### Crystals that contain lithium: formation energy and Poisson's ratio

Values of formation energy and Poisson's ratio are given for 6 crystals that contain lithium. All were calculated with PBEsol+D3 in SIESTA 5.4.2.

| crystal | structure | formation energy (eV/atom) | Poisson's ratio |
|---|---|---|---|
| LiInS2 | R-3m | -1.1296 | 0.209 |
| LiAsI4 | C2/m | -1.0095 | 0.255 |
| LiInO2 | R-3m | -1.9223 | 0.274 |
| LiZnAs | half-Heusler | -0.4763 | 0.214 |
| LiAsBr4 | C2/m | -1.1728 | 0.262 |
| Li2CdSnS4 | I-42m | -0.9767 | 0.342 |

The highest Poisson's ratio in the table belongs to Li2CdSnS4 (0.342), the lowest Poisson's ratio to LiInS2 (0.209). The data give no consistent trend of formation energy with Poisson's ratio.